## Calculated effective hole mass and band gap of crystals of space group P-4m2

The values in the table were not taken from experiment but calculated with PBE in FLEUR: they gave the effective hole mass and band gap of 16 crystals of space group P-4m2. The calculations started from structures that had been relaxed with PBEsol. The mean atomic mass needed no calculation of the kind described above, since it followed from the formula alone.

| crystal | mean atomic mass (u) | hole mass (mₑ) | band gap (eV) |
|---|---|---|---|
| B2PN | 16.65 | 0.3 | 0.41 |
| ZnCdSe2 | 83.93 | 0.2 | 0.86 |
| GaInN2 | 53.14 | 0.1 | 0.35 |
| GaBP2 | 35.62 | 0.2 | 0.35 |
| TiSiC2 | 24.99 | 1.2 | 0.45 |
| YTaO4 | 55.64 | 1.4 | 2.43 |
| TiSi3C4 | 22.52 | 0.7 | 1.07 |
| InBN2 | 38.41 | 0.3 | 0.82 |
| ScTaO4 | 48.32 | 1.2 | 2.64 |
| Al2Ga2SbAs3 | 67.49 | 0.1 | 0.73 |
| Si7Ge8Sn | 56.02 | 0.1 | 0.31 |
| LaNbO4 | 49.30 | 7.5 | 1.41 |
| LuNbO4 | 55.31 | 1.5 | 1.36 |
| GaAlN2 | 31.18 | 0.5 | 2.85 |
| ScNbO4 | 33.64 | 1.3 | 1.89 |
| NaMgCuTe2 | 73.21 | 0.4 | 1.08 |

When the crystals were compared by effective hole mass and by band gap, a larger effective hole mass was mostly matched by a larger band gap. This did not hold for LuNbO4 and GaAlN2. Although the effective hole mass was larger for LuNbO4 (1.5 mₑ) than for GaAlN2 (0.5 mₑ), the band gap of LuNbO4 (1.36 eV) was smaller than that of GaAlN2 (2.85 eV). Another departure appeared when TiSiC2 was compared with NaMgCuTe2. Although TiSiC2 had a larger effective hole mass (1.2 mₑ versus 0.4 mₑ), the band gap we obtained for it, 0.45 eV, was smaller than that of NaMgCuTe2, which was 1.08 eV. We split the table into the 3 crystals that contain niobium and the others. The mean effective hole mass was 3.4 mₑ for the first group and 0.5 mₑ for the second.